For 14 crystals that contain vanadium, the volumes per atom were calculated with r2SCAN in the unnamed code and are given below. The mean atomic mass follows directly from the composition and is not a calculated quantity. Synthesisability is outside the scope of these calculations, and some entries are hypothetical.

| crystal | structure | volume per atom (Å³) | mean atomic mass (u) |
|---|---|---|---|
| HfTi2VN4 | Pmm2 | 9.82 | 47.6 |
| TaNb3V2C6 | C2/m | 10.52 | 52.8 |
| VO2 | Pnma | 10.55 | 27.6 |
| Ta5VC6 | P-3m1 | 10.77 | 85.6 |
| VRuN | I-4m2 | 10.84 | 55.3 |
| VCoSi | Pnma | 11.75 | 46.0 |
| VSnO4 | Pmn2_1 | 12.05 | 38.9 |
| VSi2 | Fddd | 12.51 | 35.7 |
| V7Mn | I4/mmm | 12.79 | 51.4 |
| TiVP4O14 | P1 | 12.82 | 22.3 |
| Ti7VC4 | R3m | 13.04 | 36.2 |
| LaVO4 | I4_1/a | 13.46 | 42.3 |
| V2Ir3Ru3 | R-3m | 13.62 | 122.7 |
| ZrNbV4 | Cm | 15.74 | 64.6 |

In this set, knowing the mean atomic mass gives no useful indication of the volume per atom. ZrNbV4 has the largest volume per atom in the table (15.74 Å³), and HfTi2VN4 has the smallest volume per atom (9.82 Å³).